### Calculated shear modulus and Debye temperature of crystals that contain mercury

Calculations with MACE-MPA-0+D3(BJ) in MACE 0.3.16 give the shear modulus and Debye temperature for the 14 crystals that contain mercury in the table below.

| crystal | shear modulus (GPa) | elastic Debye temperature (K) |
|---|---|---|
| Cd3Hg3Se5S (P3m1) | 11 | 139 |
| Mg5ZnHg2Te4S4 (P1) | 11 | 172 |
| MgCd2HgTe4 (Cm) | 11 | 145 |
| HgCdTe2 (Cm) | 12 | 136 |
| CdHgTeSe (P3m1) | 12 | 140 |
| Cd4Hg4Te6SeS (Pmm2) | 12 | 141 |
| BeHg4Te5 (Imm2) | 14 | 146 |
| CaHgO2 (R-3m) | 14 | 193 |
| MgZnHgTe3 (Cm) | 15 | 168 |
| ZnHgSe2 (P6_3mc) | 15 | 169 |
| SrHgPBr (Pmm2) | 16 | 180 |
| Mg2Zn3HgS6 (P3m1) | 22 | 278 |
| Hg2GeSnP4 (I-4) | 22 | 220 |
| Zn5HgS6 (Pm) | 26 | 284 |

Of all the crystals in the table, Zn5HgS6 has the highest Debye temperature, 284 K, and HgCdTe2 the lowest, 136 K. If we compare two crystals, the one with the higher Debye temperature will in most cases also have the higher shear modulus. One exception: Mg5ZnHg2Te4S4 has a higher Debye temperature than HgCdTe2 (172 K against 136 K), while its shear modulus is lower (11 GPa against 12 GPa). Splitting the table in two, we find a mean Debye temperature of 140 K for the 5 crystals that contain cadmium and of 201 K for the rest.